Distance to the site's neighbours and change in volume per atom of point defects in crystals that contain germanium

This table holds calculated values of distance to the site's neighbours and change in volume per atom for 11 point defects in crystals that contain germanium. The calculations used SevenNet-0+D3(BJ) and were run in SevenNet 0.13.0.

| crystal | crystal structure | defect | mean distance to neighbours (Å) | change in volume (%) |
|---|---|---|---|---|
| Mg2Ge | antifluorite | Al-doped, cell of 48 atoms | 2.6507 | -0.4 |
| GeS2 | P4_2/nmc | Pb-doped, cell of 54 atoms | 2.5380 | 2.2 |
| HfGeSn2O8 | Cmm2 | Bi-doped, cell of 24 atoms | 2.2267 | 3.7 |
| TiGe3O8 | C2/m | 11.1% Bi | 2.1694 | 4.5 |
| Mg2SiGeN4 | Pc | Bi-doped, cell of 32 atoms | 2.1629 | 4.9 |
| Si3Ge3N8 | Imm2 | Sb-doped, cell of 28 atoms | 2.0860 | 2.8 |
| Ge2SiN4 | I-42d | 25% In | 2.0824 | 8.7 |
| Ge3N4 | P6_3/m | Sb-doped, cell of 28 atoms | 2.0139 | 2.4 |
| Si3Ge2C3 | Cmm2 | 16.7% P | 1.9422 | -0.8 |
| Si2Ge3SnN8 | Pm | 11.1% Al | 1.8842 | 0.3 |
| Si2GeN4 | Cc | 12.5% C | 1.7996 | 2.0 |

The change in volume per atom and the distance to the site's neighbours show no clear relation in this table.